The table below gives the volume per atom, maximum zone-centre phonon frequency without LO shift and formation energy of 11 crystals that contain bismuth. All values were calculated with SevenNet-l3i5 in SevenNet 0.13.0.

```
crystal              volume per atom (Å³)  max. phonon at Γ, no LO shift (cm⁻¹)  formation energy (eV/atom)
Sn2Pb4Bi2O13 (Imm2)                 15.77                                668.36                     -1.2167
AlRuBi2O6 (P4/mmm)                  11.78                                772.34                     -1.3248
ZnBi2O6 (P4_2/mnm)                  13.51                                603.87                     -0.9217
KLiBi2O6 (R32)                      14.22                                640.51                     -1.0767
Li2NbBiS6 (R3)                      20.88                                344.73                     -0.6082
Na3CaBiSe4 (P-43m)                  32.93                                231.20                     -0.8546
InNi2Bi (Pmn2_1)                    17.73                                199.00                     -0.0250
InBiSeO2 (I4mm)                     17.88                                483.88                     -1.0088
SrTiBi2O6 (R32)                     16.54                                696.82                     -1.8975
GeBi2S4 (I-4m2)                     25.13                                213.61                     -0.2223
Tl3BiF6 (Fm-3m)                     23.46                                408.65                     -2.0181
```

Of the crystals in the table, InNi2Bi has the highest formation energy (-0.0250 eV/atom) and Tl3BiF6 the lowest (-2.0181 eV/atom). If one sorts the crystals by maximum zone-centre phonon frequency without LO shift, the formation energy mostly moves the other way: a higher maximum zone-centre phonon frequency without LO shift tends to come with a lower formation energy. The tendency does not hold for Sn2Pb4Bi2O13 and Tl3BiF6. With 668.36 cm⁻¹ against 408.65 cm⁻¹, Sn2Pb4Bi2O13 has the higher maximum zone-centre phonon frequency without LO shift, but with -1.2167 eV/atom against -2.0181 eV/atom, its formation energy is higher.